**Density of states near the Fermi level, work function and mean nearest-neighbour distance of films with (111) faces that contain aluminium**

For 6 films with (111) faces that contain aluminium I computed the density of states near the Fermi level, work function and mean nearest-neighbour distance with r2SCAN in the unnamed plane-wave code, and the results are collected in the table below.

| crystal | crystal structure | film | DOS within 0.2 eV of the Fermi level (states/eV per atom) | work function (eV) | mean nearest-neighbour distance (Å) |
|---|---|---|---|---|---|
| Al3In2(111) | – | 12 Å, In at the surface | 0.43 | 3.7 | 2.8339 |
| LiAl3(111) | Cu3Au type | 20.9 Å | 0.37 | 4.0 | 2.8033 |
| Al(111) | – | 12 Å, Al at the surface | 0.47 | 4.1 | 2.8411 |
| Al2Au(111) | antifluorite | 6.9 Å | 0.57 | 4.4 | 2.5621 |
| Ti2Al3(111) | – | 12 Å, Ti at the surface | 0.58 | 4.4 | 2.7800 |
| Al2Ag3(111) | – | 12 Å, Al at the surface | 0.31 | 4.3 | 2.8332 |

As a rough rule in this table, the work function is smaller for crystals whose mean nearest-neighbour distance is larger, although not every pair follows it. One pair that goes against the trend is Al(111) and Al3In2(111). The mean nearest-neighbour distance is 2.8411 Å for Al(111) and 2.8339 Å for Al3In2(111), while the work function is 4.1 eV and 3.7 eV, so the work function of Al(111) is larger despite its larger mean nearest-neighbour distance.